Here are density and lattice parameter a for 11 crystals with the fcc structure. The calculations used PBEsol and were carried out in the unnamed plane-wave code.

```
crystal  density (g/cm³)  a (Å)
Pt                 21.54  3.918
Au                 19.21  4.083
W                  19.11  3.998
Rh                 12.66  3.780
Pb                 11.48  4.931
Tc                 11.45  3.832
Ag                 10.75  4.054
Ba                  3.91  6.155
Sc                  3.16  4.553
Sr                  2.80  5.923
Cs                  2.03  7.624
```

- Crystals with a larger lattice parameter a mostly have a lower density.
- Au and Tc are one exception to this. The lattice parameter a of Au is larger (4.083 Å against 3.832 Å). Its density is higher (19.21 g/cm³ against 11.45 g/cm³).
- Au and Ag have nearly the same lattice parameter a, 4.083 Å and 4.054 Å. Their densities differ clearly, at 19.21 g/cm³ and 10.75 g/cm³.